## Computed maximum atomic spin moment, degree of spin polarisation near the Fermi level and density of states near the Fermi level in crystals that contain cobalt

For 9 crystals that contain cobalt, the maximum atomic spin moment, degree of spin polarisation near the Fermi level and density of states near the Fermi level were calculated with vdW-DF-cx, using VASP 6.6.1. The values are collected below. These values rest on structures relaxed earlier with PBE. The mean atomic mass is read off the formula, so it does not depend on the calculations.

```json
[
  {"crystal": "Ba2CoMoO6 (Fm-3m)", "mean atomic mass (u)": 52.55, "max. spin moment of an atom (μB)": 2.60, "degree of spin polarisation (%)": 99.83, "DOS within 0.2 eV of the Fermi level (states/eV per atom)": 0.47},
  {"crystal": "Fe5Co2Ni2Pd (P4/mmm)", "mean atomic mass (u)": 62.09, "max. spin moment of an atom (μB)": 2.86, "degree of spin polarisation (%)": 74.97, "DOS within 0.2 eV of the Fermi level (states/eV per atom)": 1.18},
  {"crystal": "FeCoB2 (Pmc2_1)", "mean atomic mass (u)": 34.10, "max. spin moment of an atom (μB)": 1.09, "degree of spin polarisation (%)": 61.29, "DOS within 0.2 eV of the Fermi level (states/eV per atom)": 0.58},
  {"crystal": "Fe2CoPd (P4/mmm)", "mean atomic mass (u)": 69.26, "max. spin moment of an atom (μB)": 2.85, "degree of spin polarisation (%)": 61.16, "DOS within 0.2 eV of the Fermi level (states/eV per atom)": 0.76},
  {"crystal": "Ga2FeCo (Pmc2_1)", "mean atomic mass (u)": 63.56, "max. spin moment of an atom (μB)": 2.06, "degree of spin polarisation (%)": 50.79, "DOS within 0.2 eV of the Fermi level (states/eV per atom)": 0.86},
  {"crystal": "Al2FeCo (Pmc2_1)", "mean atomic mass (u)": 42.19, "max. spin moment of an atom (μB)": 1.91, "degree of spin polarisation (%)": 47.52, "DOS within 0.2 eV of the Fermi level (states/eV per atom)": 0.88},
  {"crystal": "Fe7CoN2 (P4/mmm)", "mean atomic mass (u)": 47.79, "max. spin moment of an atom (μB)": 2.92, "degree of spin polarisation (%)": 45.93, "DOS within 0.2 eV of the Fermi level (states/eV per atom)": 1.12},
  {"crystal": "FeCoC2 (Pmc2_1)", "mean atomic mass (u)": 34.70, "max. spin moment of an atom (μB)": 2.02, "degree of spin polarisation (%)": 21.96, "DOS within 0.2 eV of the Fermi level (states/eV per atom)": 0.58},
  {"crystal": "Al2CoCu (P4/mmm)", "mean atomic mass (u)": 44.11, "max. spin moment of an atom (μB)": 0.41, "degree of spin polarisation (%)": 0.31, "DOS within 0.2 eV of the Fermi level (states/eV per atom)": 0.43}
]
```

The maximum atomic spin moment ranges from 0.41 μB for Al2CoCu up to 2.92 μB for Fe7CoN2. In most cases a crystal whose maximum atomic spin moment is larger than another's also has a density of states near the Fermi level that is higher.

Ba2CoMoO6 and Al2FeCo go the other way. Although the maximum atomic spin moment of Ba2CoMoO6 is larger (2.60 μB versus 1.91 μB), its density of states near the Fermi level of 0.47 states/eV per atom is lower than the 0.88 states/eV per atom found for Al2FeCo. Fe5Co2Ni2Pd and Fe2CoPd have nearly the same maximum atomic spin moment, 2.86 μB and 2.85 μB, yet their densities of states near the Fermi level clearly differ: 1.18 states/eV per atom and 0.76 states/eV per atom.